### Table of transverse speed of sound, mean nearest-neighbour distance, longitudinal speed of sound and elastic constant C13 for crystals of space group P3m1

For 7 crystals of space group P3m1 I calculated the transverse speed of sound, mean nearest-neighbour distance, longitudinal speed of sound and elastic constant C13 with SevenNet-0 in SevenNet. The results are in the table that follows.

```
crystal     transverse speed of sound (km/s)  mean nearest-neighbour distance (Å)  longitudinal speed of sound (km/s)  C13 (GPa)
GaInSb2                                  1.5                                2.752                               3.135         26
ZrHfSnS6                                 2.1                                2.673                               4.814         80
Al3CoCu                                  2.9                                2.428                               6.062         85
CuAgCl2                                  1.3                                2.390                               3.446         39
NiPdSi                                   1.5                                2.349                               4.461        125
Zr2Cr2SiC3                               3.7                                2.206                               7.388        178
Sc3Al2InN6                               3.7                                2.010                               7.464        119
```

Sorting the table by elastic constant C13 puts most crystals in roughly the reverse order by mean nearest-neighbour distance, so a higher elastic constant C13 usually means a smaller mean nearest-neighbour distance. Not every crystal fits. Compared with CuAgCl2, ZrHfSnS6 has a higher elastic constant C13 (80 GPa versus 39 GPa) but a larger mean nearest-neighbour distance (2.673 Å versus 2.390 Å).